## Computed distance to the site's neighbours, density of states near the Fermi level and change in volume per atom of point defects in crystals that contain niobium

Below are PBEsol values of distance to the site's neighbours, density of states near the Fermi level and change in volume per atom for 8 point defects in crystals that contain niobium, obtained with the unnamed code.

| crystal | crystal structure | defect | mean distance to neighbours (Å) | DOS within 0.4 eV of the Fermi level (states/eV per atom) | change in volume (%) |
|---|---|---|---|---|---|
| Nb | bcc | La-doped, cell of 32 atoms | 2.914 | 1.368 | 1.31 |
| Nb3Te | Pm-3n | 25% Se | 2.876 | 0.549 | -1.85 |
| Ta2NbW5 | P2/m | 12.5% Hf | 2.806 | 0.586 | 0.43 |
| TaNb3Al12 | P2/m | Ni-doped, cell of 32 atoms | 2.773 | 0.370 | -0.59 |
| NbIr3 | Cu3Au type | 16.7% Co | 2.719 | 0.544 | -2.81 |
| Nb2C | CdI2 type | Si-doped, cell of 27 atoms | 2.362 | 0.547 | 3.01 |
| NbN | WC type | Mo-doped, cell of 36 atoms | 2.194 | 0.108 | -0.43 |
| Ta2Nb4C3 | Cm | Mo-doped, cell of 27 atoms | 2.142 | 0.429 | -0.67 |

Distance to the site's neighbours and density of states near the Fermi level tend to increase together across the table. Ni-doped TaNb3Al12 and Si-doped Nb2C run against this trend. The distance to the site's neighbours of Ni-doped TaNb3Al12 is larger (2.773 Å against 2.362 Å), but its density of states near the Fermi level is lower (0.370 states/eV per atom against 0.547 states/eV per atom). Among these crystals, La-doped Nb shows the highest density of states near the Fermi level and Mo-doped NbN the lowest, with 1.368 states/eV per atom and 0.108 states/eV per atom.